Results for crystals that contain tantalum: shear modulus, minimum optical phonon frequency, Debye temperature and Poisson's ratio

The following table holds the shear modulus, minimum optical phonon frequency, Debye temperature and Poisson's ratio of 12 crystals that contain tantalum. Each value was obtained from a MACE-MPA-0 calculation in MACE 0.3.16.

```
crystal     structure  shear modulus (GPa)  min. optical phonon at Γ (cm⁻¹)  elastic Debye temperature (K)  Poisson's ratio
Ta2CrC3          Immm                149.7                            -73.3                         537.82           0.2910
Li5TaSe5         C2/m                 16.1                            -69.7                         231.20           0.2895
HfTaCo4Ge4       Cmmm                 55.9                            -45.0                         321.57           0.3674
BaSrTa2O6        Amm2                 53.6                             65.6                         354.80           0.3066
Ta4Cr2N3         C2/m                 80.3                             81.3                         357.73           0.3209
Ta5VN3             Cm                109.5                             91.9                         395.66           0.3345
Hf2Ta3NbC6         Pm                219.2                            101.4                         605.40           0.2361
Ta3WN4           Imm2                126.1                            107.3                         436.58           0.3412
Y2TaNbO8           P2                 61.6                            116.2                         445.44           0.3058
TaVN2            Pmm2                128.9                            136.6                         534.13           0.3196
TaW2Mo           P2/m                121.3                            139.3                         358.72           0.3328
TaB2         I4_1/amd                254.7                            155.9                         715.25           0.1916
```

At 715.25 K, the Debye temperature of TaB2 is the highest in the table. At the other end stands Li5TaSe5, with 231.20 K. The Debye temperature and the shear modulus mostly rise together in this table. Compare Y2TaNbO8 with TaW2Mo. The Debye temperature is 445.44 K for Y2TaNbO8 and 358.72 K for TaW2Mo. The shear modulus, however, is 61.6 GPa for Y2TaNbO8 and 121.3 GPa for TaW2Mo, so it is lower for Y2TaNbO8. Some frequencies in the table are given as negative values. These values represent imaginary frequencies. They show that the structure is not stable in its present form.